**Results for crystals that contain bismuth: mean nearest-neighbour distance and bulk modulus**

We calculated the mean nearest-neighbour distance and bulk modulus of 8 crystals that contain bismuth with SevenNet-0, using SevenNet 0.13.0, and the results are given below. Unlike the other columns, the mean atomic mass was fixed by the formula alone.

```json
[
  {"crystal": "LaGa2BiO6 (P-3m1)", "mean nearest-neighbour distance (Å)": 2.040, "bulk modulus (GPa)": 143.52, "mean atomic mass (u)": 58},
  {"crystal": "MgBi2O6 (P-42_1m)", "mean nearest-neighbour distance (Å)": 2.111, "bulk modulus (GPa)": 109.80, "mean atomic mass (u)": 60},
  {"crystal": "LiSn2BiO6 (R3)", "mean nearest-neighbour distance (Å)": 2.116, "bulk modulus (GPa)": 104.55, "mean atomic mass (u)": 55},
  {"crystal": "KHf2BiO6 (Amm2)", "mean nearest-neighbour distance (Å)": 2.146, "bulk modulus (GPa)": 132.72, "mean atomic mass (u)": 70},
  {"crystal": "La3In4BiO12 (Pm)", "mean nearest-neighbour distance (Å)": 2.229, "bulk modulus (GPa)": 133.85, "mean atomic mass (u)": 64},
  {"crystal": "In2Ni3Bi2 (C2/m)", "mean nearest-neighbour distance (Å)": 2.640, "bulk modulus (GPa)": 83.81, "mean atomic mass (u)": 118},
  {"crystal": "Sr2Ca2Bi2O (Imm2)", "mean nearest-neighbour distance (Å)": 2.832, "bulk modulus (GPa)": 28.31, "mean atomic mass (u)": 98},
  {"crystal": "Sr3Bi4 (Fdd2)", "mean nearest-neighbour distance (Å)": 3.312, "bulk modulus (GPa)": 23.73, "mean atomic mass (u)": 157}
]
```

Crystals with a larger mean nearest-neighbour distance mostly had a lower bulk modulus. A counterexample was La3In4BiO12 compared with MgBi2O6. Its mean nearest-neighbour distance of 2.229 Å exceeded the 2.111 Å of MgBi2O6, but its bulk modulus of 133.85 GPa was higher than the 109.80 GPa of MgBi2O6.